Crystals of space group Imm2: calculated formation energies

Using VASP at the RPA@r2SCAN level, we calculated the formation energies of 7 crystals of space group Imm2. The results are tabulated below. The geometries used here were obtained from an earlier relaxation with r2SCAN. Unlike the other columns, the mean atomic mass requires no calculation, as it is fixed by the formula.

```json
[
  {"crystal": "Ga2BAs2P", "mean atomic mass (u)": 55.2, "formation energy (eV/atom)": -0.254},
  {"crystal": "ZrNb2CN2", "mean atomic mass (u)": 52.8, "formation energy (eV/atom)": -1.173},
  {"crystal": "ZrV2CN2", "mean atomic mass (u)": 38.9, "formation energy (eV/atom)": -1.030},
  {"crystal": "IrRu3", "mean atomic mass (u)": 123.9, "formation energy (eV/atom)": -0.050},
  {"crystal": "V3Ir4W", "mean atomic mass (u)": 138.2, "formation energy (eV/atom)": -0.485},
  {"crystal": "Ag3Sn", "mean atomic mass (u)": 110.6, "formation energy (eV/atom)": 0.025},
  {"crystal": "Nb2CN", "mean atomic mass (u)": 53.0, "formation energy (eV/atom)": -0.746}
]
```

- The formation energy and the mean atomic mass broadly move together: crystals with a higher formation energy mostly show a higher mean atomic mass.
- Ag3Sn and V3Ir4W go against this tendency. Ag3Sn has the higher formation energy (0.025 eV/atom against −0.485 eV/atom), yet its mean atomic mass is lower (110.6 u against 138.2 u).
- The 3 crystals that contain carbon have a mean formation energy of −0.983 eV/atom, compared with −0.191 eV/atom for the rest.
- At 0.025 eV/atom, the formation energy of Ag3Sn is the highest in the set. At the other end, ZrNb2CN2 has a formation energy of −1.173 eV/atom.